Films that contain silver: band gap and ionisation energy

This table holds 8 films that contain silver. For each one it gives the band gap and ionisation energy, as calculated with PBE in CP2K. The crystal structures were relaxed beforehand with r2SCAN.

\begin{tabular}{lrrrr}
\hline
crystal & crystal structure & film & band gap (eV) & ionisation energy (eV) \\
\hline
AgGaS2(110) & I-42d & 4.1 Å & 2.57 & 6.35 \\
InAgS2(110) & I-42d & 4.2 Å & 2.08 & 6.07 \\
Ag3PS4(100) & Pmn2\_1 & 7.5 Å & 2.04 & 5.73 \\
Ag4WO4(001) & I4/mmm & 9.7 Å & 1.47 & 5.30 \\
InAgSe2(110) & I-42d & 8.6 Å & 1.15 & 5.65 \\
Ag2CO3(001) & P2\_1/m & 14.8 Å & 0.82 & 6.31 \\
BaAgBi(11-20) & P6\_3/mmc & 9.8 Å & 0.40 & 3.48 \\
SrAgAs(11-20) & P6\_3/mmc & 8.9 Å & 0.23 & 3.66 \\
\hline
\end{tabular}

As a rule, the band gap is larger where the ionisation energy is higher. The rule does not always hold. Ag3PS4(100) and Ag2CO3(001) are a counterexample. With 6.31 eV against 5.73 eV, Ag2CO3(001) has the higher ionisation energy. But its band gap is smaller: 0.82 eV, against 2.04 eV for Ag3PS4(100). The mean band gap is 2.23 eV for the 3 crystals that contain sulfur, and 0.81 eV for the rest. The ionisation energy is almost equal for AgGaS2(110) (6.35 eV) and Ag2CO3(001) (6.31 eV). The band gap is not: 2.57 eV for AgGaS2(110), 0.82 eV for Ag2CO3(001). Of all crystals here, AgGaS2(110) has the largest band gap. Its value is 2.57 eV. The smallest band gap belongs to SrAgAs(11-20), with 0.23 eV.